# Densities of states near the Fermi level across crystals of space group I4mm

Using CP2K 2026.2 and PBE, the densities of states near the Fermi level were calculated for 14 crystals of space group I4mm, as listed in the table below. The structures used here come from an earlier relaxation with PBEsol. Unlike the other columns, the mean atomic mass is not computed but simply read off from the formula.

| crystal | DOS within 0.2 eV of the Fermi level (states/eV per atom) | mean atomic mass (u) |
|---|---|---|
| AlFeMo | 0.727 | 60 |
| TaVSe5 | 0.580 | 90 |
| BaCaIrO4 | 0.559 | 62 |
| BaSrIrO4 | 0.527 | 69 |
| ZrTi2N2O | 0.521 | 38 |
| BaMgIrO4 | 0.468 | 60 |
| AlNiCu | 0.449 | 50 |
| MgRhGe3 | 0.324 | 69 |
| TiTaNbC3 | 0.323 | 60 |
| Al3NiRu | 0.312 | 48 |
| InCu2Au2Sn | 0.294 | 126 |
| ZrRuPb2O6 | 0.271 | 70 |
| TiNbSn2O6 | 0.230 | 47 |
| LaScCuO4 | 0.171 | 44 |

The mean atomic mass and the density of states near the Fermi level vary largely independently of each other across the table.